**Results for films with (11-20) faces that contain chlorine: mean nearest-neighbour distance and surface energy**

This table holds the calculated mean nearest-neighbour distance and surface energy of 15 films with (11-20) faces that contain chlorine. The calculations were done in UPET at the PET-OMat-S level.

```
crystal             crystal structure    film  mean nearest-neighbour distance (Å)  surface energy (J/m²)
Cu2AsCl(11-20)                   P3m1   6.6 Å                                 2.30                 −0.043
Cu3Ag2BrCl4(11-20)                R3m   5.9 Å                                 2.32                 −0.037
CuCl(11-20)                  wurtzite   9.3 Å                                 2.25                 −0.003
Li2ICl(11-20)                    R-3m   4.0 Å                                 2.40                  0.065
CsMgCl3(11-20)               P6_3/mmc   7.5 Å                                 2.70                  0.128
Cs3BrCl2(11-20)                 P-3m1   9.9 Å                                 3.43                  0.160
Li4BrCl3(11-20)                  R-3m   3.7 Å                                 2.31                  0.178
NaAgBrCl(11-20)                   R3m   6.2 Å                                 2.62                  0.190
KNaCl2(11-20)                    R-3m   4.3 Å                                 2.75                  0.201
CsK3Cl4(11-20)                   R-3m  11.6 Å                                 3.16                  0.213
Ag2BrCl(11-20)                   R-3m   8.1 Å                                 2.64                  0.220
Li3AgPCl(11-20)                   R3m  10.6 Å                                 2.41                  0.266
Na5BrCl4(11-20)                  R-3m   8.0 Å                                 2.74                  0.287
LaCuNCl(11-20)                    R3m   8.0 Å                                 2.00                  0.525
BaHfCCl(11-20)                    R3m   7.1 Å                                 2.36                  0.549
```

The surface energy does not follow the mean nearest-neighbour distance in any clear way in this set.